Table of volume per atom, formation energy, effective electron mass and minimum direct gap for crystals that contain zirconium

Each of the 8 crystals that contain zirconium in the table was calculated with r2SCAN in VASP, and the columns give the resulting volume per atom, formation energy, effective electron mass and minimum direct gap.

```json
[
  {"crystal": "ZrHfSiO6", "structure": "P3m1", "volume per atom (Å³)": 9.872, "formation energy (eV/atom)": -3.07, "electron mass (mₑ)": 1.559, "minimum direct gap (eV)": 2.89},
  {"crystal": "ZrGeO4", "structure": "P2_1/c", "volume per atom (Å³)": 11.015, "formation energy (eV/atom)": -2.72, "electron mass (mₑ)": 0.800, "minimum direct gap (eV)": 3.17},
  {"crystal": "ZrHf2SiO8", "structure": "C222", "volume per atom (Å³)": 12.502, "formation energy (eV/atom)": -3.50, "electron mass (mₑ)": 0.817, "minimum direct gap (eV)": 4.52},
  {"crystal": "Sr2ZrSnO6", "structure": "P4/mbm", "volume per atom (Å³)": 13.640, "formation energy (eV/atom)": -3.08, "electron mass (mₑ)": 0.380, "minimum direct gap (eV)": 3.68},
  {"crystal": "NaZr2BiO6", "structure": "R3", "volume per atom (Å³)": 13.659, "formation energy (eV/atom)": -2.87, "electron mass (mₑ)": 0.658, "minimum direct gap (eV)": 3.69},
  {"crystal": "ZrGe2SnO6", "structure": "Pm", "volume per atom (Å³)": 13.770, "formation energy (eV/atom)": -1.98, "electron mass (mₑ)": 0.662, "minimum direct gap (eV)": 3.24},
  {"crystal": "BaSr2Zr3O9", "structure": "P4/mmm", "volume per atom (Å³)": 14.492, "formation energy (eV/atom)": -3.62, "electron mass (mₑ)": 0.516, "minimum direct gap (eV)": 4.11},
  {"crystal": "Zr2HfPb3S9", "structure": "Cmmm", "volume per atom (Å³)": 25.219, "formation energy (eV/atom)": -1.16, "electron mass (mₑ)": 0.329, "minimum direct gap (eV)": 1.27}
]
```

The volume per atom ranges from 9.872 Å³ for ZrHfSiO6 to 25.219 Å³ for Zr2HfPb3S9. Where the effective electron mass is larger, the volume per atom is usually smaller. Compare ZrGe2SnO6 and Sr2ZrSnO6: the effective electron mass is 0.662 mₑ for ZrGe2SnO6 and 0.380 mₑ for Sr2ZrSnO6, yet the volume per atom of ZrGe2SnO6, 13.770 Å³, is larger than that of Sr2ZrSnO6, 13.640 Å³.